# Results for crystals of three elements: formation energy, isotopically pure lattice thermal conductivity at 300 K and band gap

For 6 crystals of three elements, the table lists formation energy, isotopically pure lattice thermal conductivity at 300 K and band gap. These are calculated values, obtained with PBEsol in the unnamed plane-wave code.

| crystal | formation energy (eV/atom) | lattice thermal conductivity at 300 K, single isotopes (W/(m K)) | band gap (eV) |
|---|---|---|---|
| ScTaO4 (P2/c) | -3.26 | 8 | 4.14 |
| MoPbO4 (I4_1/a) | -1.85 | 1 | 2.57 |
| Zn3CdS4 (Pmm2) | -0.77 | 15 | 1.67 |
| Zr3Ge3N8 (R-3m) | -0.67 | 6 | 1.14 |
| In2SbAs (Pmn2_1) | -0.12 | 9 | 0.00 |
| InCuSe2 (P-4m2) | -0.40 | 9 | 0.00 |

If you compare two crystals, the one with the larger band gap usually has the lower formation energy. Measured band gaps are usually larger than those calculated with PBEsol.